**Results for crystals that contain titanium: formation energy, density and mean nearest-neighbour distance**

Calculated quantities: formation energy, density and mean nearest-neighbour distance. Set: 8 crystals that contain titanium. Method: PBE. Program: unnamed code.

| crystal | formation energy (eV/atom) | density (g/cm³) | mean nearest-neighbour distance (Å) |
|---|---|---|---|
| TiNbAl4 (P2) | −0.150 | 4.09 | 2.684 |
| Ti2CoSi (F-43m) | −0.360 | 5.56 | 2.607 |
| Ti3TaSi8 (Cm) | −0.499 | 5.24 | 2.506 |
| Hf3TiN2 (Cc) | −1.193 | 11.43 | 2.171 |
| TiV2WO10 (Pmn2_1) | −2.344 | 3.65 | 1.745 |
| ZrTiPb2O6 (I4mm) | −2.377 | 7.40 | 2.033 |
| ZrHfTiO6 (Imm2) | −3.127 | 7.23 | 2.136 |
| Sr2HfTiO6 (Pmm2) | −3.205 | 6.14 | 2.094 |

The largest mean nearest-neighbour distance in the table belongs to TiNbAl4 (2.684 Å), the smallest to TiV2WO10 (1.745 Å). In general, where the mean nearest-neighbour distance is larger, the formation energy is higher too.

The tendency does not hold for ZrHfTiO6 compared with TiV2WO10. Although the mean nearest-neighbour distance of ZrHfTiO6 is larger (2.136 Å against 1.745 Å), its formation energy, −3.127 eV/atom, is lower than the −2.344 eV/atom of TiV2WO10. Hf3TiN2 and ZrHfTiO6 have nearly the same mean nearest-neighbour distance (2.171 Å and 2.136 Å) but clearly different formation energies (−1.193 eV/atom and −3.127 eV/atom).

Calculated densities with PBE are usually slightly too low, because the volumes are slightly larger than measured.